Debye temperature, elastic constant C11 and shear modulus of crystals that contain manganese, computed values

The Debye temperature, elastic constant C11 and shear modulus of the 16 crystals that contain manganese in the following table are calculated values, obtained with MEAM as implemented in LAMMPS 22 Jul 2025.

| crystal | structure | elastic Debye temperature (K) | C11 (GPa) | shear modulus (GPa) |
|---|---|---|---|---|
| MnCo | CsCl type | 296.8 | 181.3 | 32.5 |
| Mn4FeCo3 | P4/mmm | 332.3 | 181.8 | 40.5 |
| MnFeNi2 | P4mm | 398.8 | 282.4 | 59.6 |
| MnFeNi2 | I-4m2 | 403.3 | 220.3 | 61.0 |
| MnCo3 | P-6m2 | 427.8 | 291.6 | 70.4 |
| MnNi3 | Cu3Au type | 430.4 | 238.4 | 71.2 |
| Mn2Co3Ni3 | P-4m2 | 433.0 | 251.4 | 72.2 |
| MnFeNi6 | Fm-3m | 441.4 | 243.2 | 75.2 |
| MnCo3Ni | R3m | 442.7 | 305.0 | 75.9 |
| MnFe2 | CdI2 type | 458.6 | 259.5 | 77.2 |
| MnNi4 | I4/mmm | 447.8 | 304.9 | 77.8 |
| MnFeCo3Ni3 | P4mm | 452.4 | 266.1 | 79.2 |
| MnFeCo6 | Fm-3m | 453.4 | 272.1 | 79.4 |
| MnFe6Co | P4/mmm | 468.2 | 236.4 | 81.2 |
| MnFe2Ni9 | P-3m1 | 461.0 | 303.9 | 82.4 |
| MnFe3Ni12 | P4/mmm | 475.9 | 271.8 | 88.1 |

The Debye temperature is highest for MnFe3Ni12, at 475.9 K, and lowest for MnCo, at 296.8 K. In general, a higher Debye temperature goes along with a higher shear modulus in this set. MnFe2 and MnFeCo3Ni3 go against this: MnFe2 has the higher Debye temperature of the two (458.6 K against 452.4 K), yet its shear modulus is lower (77.2 GPa against 79.2 GPa).